Computed band gaps for crystals that contain sulfur

Take 10 crystals that contain sulfur. Their band gaps, as listed below, were obtained from HSE06 calculations in VASP. The structures were relaxed beforehand. That was done with rev-vdW-DF2. The mean atomic mass needs no calculation of this kind. You can read it off the formula.

```json
[
  {"crystal": "MnCrP2S6", "structure": "C2", "mean atomic mass (u)": 36, "band gap (eV)": 0.00},
  {"crystal": "ZrVMoS6", "structure": "P3m1", "mean atomic mass (u)": 48, "band gap (eV)": 0.00},
  {"crystal": "GeSnS2", "structure": "Cmc2_1", "mean atomic mass (u)": 64, "band gap (eV)": 1.36},
  {"crystal": "HfS2", "structure": "CdI2 type", "mean atomic mass (u)": 81, "band gap (eV)": 1.74},
  {"crystal": "WS2", "structure": "P6_3mc", "mean atomic mass (u)": 83, "band gap (eV)": 0.00},
  {"crystal": "Sn5Se7S3", "structure": "P3m1", "mean atomic mass (u)": 83, "band gap (eV)": 1.21},
  {"crystal": "MgPbSeS", "structure": "P-6m2", "mean atomic mass (u)": 86, "band gap (eV)": 1.70},
  {"crystal": "PdPtSe2S2", "structure": "P2_1", "mean atomic mass (u)": 87, "band gap (eV)": 1.00},
  {"crystal": "HfCrTe2S2", "structure": "P2/m", "mean atomic mass (u)": 92, "band gap (eV)": 0.00},
  {"crystal": "Sn2SbAsTe4S", "structure": "C2/m", "mean atomic mass (u)": 109, "band gap (eV)": 0.24}
]
```

3 of the crystals contain selenium. Their average band gap comes to 1.30 eV. The other crystals average 0.48 eV. Does the mean atomic mass follow the band gap? In this table, not in any clear way.